# Films that contain aluminium: surface energy and mean nearest-neighbour distance

This table contains calculated surface energy and mean nearest-neighbour distance for 17 films that contain aluminium. Method: PET-OMat-S. Program: UPET.

```
crystal           crystal structure    film  surface energy (J/m²)  mean nearest-neighbour distance (Å)
AlB2(11-20)                  P6/mmm   7.5 Å                   2.06                                 1.92
BeAlB(110)             half-Heusler   7.0 Å                   1.87                                 2.08
Al5Fe2Ni3(010)                 C2/m   5.9 Å                   1.84                                 2.45
AlFe(110)                 CsCl type   8.0 Å                   1.84                                 2.52
AlNi(11-20)                    R-3m   4.1 Å                   1.67                                 2.46
ZrHfAl6(100)                   I4mm   6.0 Å                   1.61                                 2.81
TiNb2Al9(100)                  C2/m  13.6 Å                   1.57                                 2.69
TiAlCu(11-20)                  P3m1   6.9 Å                   1.45                                 2.58
Al3Cu4(11-20)                  R-3m   4.0 Å                   1.27                                 2.50
AlCu(11-20)                    R-3m   8.3 Å                   1.24                                 2.56
Al4CdPt(11-20)                 R-3m   8.5 Å                   0.96                                 2.56
Al3Ni2Au3(110)                 P4mm   9.2 Å                   0.78                                 2.56
Al3Ga(100)                   P2_1/m  13.3 Å                   0.62                                 2.81
Al5SbAs2P2(010)                Imm2   4.0 Å                   0.57                                 2.39
AlGa2As2P(010)                 Imm2   4.0 Å                   0.53                                 2.37
Al2In3SbAs4(010)                 Cm   6.4 Å                   0.52                                 2.57
Al2InAs3(11-20)                P3m1   4.1 Å                   0.48                                 2.46
```

A relation between surface energy and mean nearest-neighbour distance cannot be made out from these values. Although BeAlB(110) and AlFe(110) are close in surface energy, at 1.87 J/m² and 1.84 J/m², they differ clearly in mean nearest-neighbour distance, at 2.08 Å and 2.52 Å. Splitting the table into the 4 crystals that contain arsenic and the rest gives a mean surface energy of 0.53 J/m² for the first group and 1.44 J/m² for the second.